Here we compare 12 crystals that contain nickel in terms of their density of states near the Fermi level and net spin moment per atom. The values were computed with optB88-vdW, using VASP 6.6.1. Before these calculations, all structures were relaxed with PBEsol. Unlike the other columns, the mean atomic mass is not calculated but read off from the formula.

| crystal | structure | DOS within 0.2 eV of the Fermi level (states/eV per atom) | mean atomic mass (u) | net moment per atom (μB) |
|---|---|---|---|---|
| MnNi2Ge | Heusler | 0.7 | 61.24 | 0.926 |
| Mn2Ni3Pt3 | P4mm | 1.0 | 108.90 | 1.121 |
| MgMn2Ni4Si | R-3m | 0.7 | 49.63 | 0.982 |
| Co2Ni3Pt3 | P4mm | 1.5 | 109.90 | 0.821 |
| NiPd | C2/m | 1.5 | 82.56 | 0.496 |
| FeNi | R-3m | 1.2 | 57.27 | 1.562 |
| Fe2Ni3Pt3 | P4mm | 1.0 | 109.13 | 1.122 |
| FeNi3B4 | Pm | 0.4 | 34.40 | 0.061 |
| Ni3Pd2Pt3 | P4mm | 1.5 | 121.77 | 0.390 |
| Mn3Co3Ni2N2 | P4mm | 1.2 | 48.70 | 1.087 |
| LaNi4Cu | P-6m2 | 0.9 | 72.87 | 0.094 |
| MnCoNiPt | Pmmm | 1.1 | 91.91 | 1.087 |

The net spin moment per atom spans a range from 0.061 μB for FeNi3B4 to 1.562 μB for FeNi. Knowing the density of states near the Fermi level of a crystal here tells us little about its net spin moment per atom, since the two do not appear to be related in any clear way.